# Crystals that contain mercury and their volume per atom, maximum atomic spin moment and density

We calculated the volume per atom, maximum atomic spin moment and density of 8 crystals that contain mercury with PBE, using GPAW, and the results are collected in the table.

```
crystal,structure,volume per atom (Å³),max. spin moment of an atom (μB),density (g/cm³)
MnHgPI,P3m1,26.6,3.1,6.4
MnHgSeS,P3m1,26.4,4.2,5.8
Mn3HgTe4,P-3m1,26.3,3.6,6.9
CoHgPb4,I422,26.1,1.4,11.5
MnHgS2,P3m1,24.6,4.3,5.4
Mn2HgS3,Imm2,23.7,4.2,4.8
MnCuHg2,P4/mmm,17.6,3.7,12.3
CdFe2Hg,Heusler,16.6,2.6,10.6
```

Of all the crystals listed, MnHgS2 has the largest maximum atomic spin moment (4.3 μB) and CoHgPb4 the smallest (1.4 μB). As a rule, though not a strict one, the crystals with a higher density are those with a smaller maximum atomic spin moment.

One exception is MnCuHg2 compared with MnHgPI. Although the density of MnCuHg2 is higher, at 12.3 g/cm³ against 6.4 g/cm³, its maximum atomic spin moment of 3.7 μB is larger than the 3.1 μB of MnHgPI. Among the crystals, 3 contain sulfur. Their mean maximum atomic spin moment is 4.2 μB, whereas that of the others is 2.9 μB.